The table below lists bulk modulus, shear modulus, effective hole mass and elastic constant C11 for 11 crystals of three elements. All values were calculated with PBE in GPAW.

| crystal | structure | bulk modulus (GPa) | shear modulus (GPa) | hole mass (mₑ) | C11 (GPa) |
|---|---|---|---|---|---|
| AlBAs2 | P-4m2 | 89.06 | 61 | 0.25 | 175.91 |
| Al5AuS8 | F-43m | 87.17 | 34 | 0.95 | 112.86 |
| BeSiAs2 | I-42d | 76.72 | 57 | 0.21 | 133.33 |
| Al2AsP | R3m | 74.61 | 43 | 0.28 | 139.99 |
| Al2TlP3 | I-4m2 | 70.27 | 38 | 0.22 | 131.13 |
| MgTiSe3 | R-3 | 58.75 | 26 | 0.31 | 96.84 |
| GaAlSb2 | P-4m2 | 48.07 | 29 | 0.08 | 92.19 |
| LiAlS2 | I-42d | 46.66 | 22 | 0.71 | 67.72 |
| Ba3Te2Se | P-6m2 | 29.63 | 16 | 0.45 | 46.80 |
| Na3Li3Sb2 | P3m1 | 21.91 | 11 | 0.33 | 40.12 |
| Rb3I2Br | P-3m1 | 10.11 | 5 | 1.52 | 16.64 |

The effective hole mass of Rb3I2Br is the largest here, 1.52 mₑ. The effective hole mass of GaAlSb2 is the smallest, 0.08 mₑ. Crystals with a higher shear modulus mostly have a smaller effective hole mass. It is a tendency, not a strict rule. Against this, AlBAs2 has a higher shear modulus than GaAlSb2 (61 GPa against 29 GPa). Its effective hole mass, 0.25 mₑ, is larger than that of GaAlSb2, 0.08 mₑ.